## Bulk modulus, shear modulus, elastic constant C11 and degree of spin polarisation near the Fermi level of crystals of two elements

Using PBE in GPAW 26.7.0, we computed the bulk modulus, shear modulus, elastic constant C11 and degree of spin polarisation near the Fermi level of 8 crystals of two elements. The table summarizes what came out.

```
crystal   structure  bulk modulus (GPa)  shear modulus (GPa)  C11 (GPa)  degree of spin polarisation (%)
Co3Ru    Cu3Au type               217.0                123.0     317.15                              5.9
Ti3Ag    Cu3Au type               115.3                 28.4     146.61                              9.0
Fe3Ge         Fm-3m               168.4                 51.8     181.58                             18.5
CoCu          P-3m1               176.6                 73.5     304.29                             40.9
Fe3Sn         Fm-3m               144.1                 39.1     155.26                             43.9
MnCu3    Cu3Au type               122.9                 47.4     153.23                             59.2
MnCd      CsCl type                72.5                 23.4      75.64                             61.9
FeCu3    Cu3Au type               137.8                 25.5     154.00                             83.8
```

In most rows, a higher degree of spin polarisation near the Fermi level is paired with a lower shear modulus. Treat this as a tendency, not a rule. When CoCu and Ti3Ag are compared, the tendency is reversed: CoCu has the higher degree of spin polarisation near the Fermi level, 40.9 % against 9.0 %, yet its shear modulus is higher, 73.5 GPa against 28.4 GPa. The degree of spin polarisation near the Fermi level spans a range from 5.9 % for Co3Ru up to 83.8 % for FeCu3.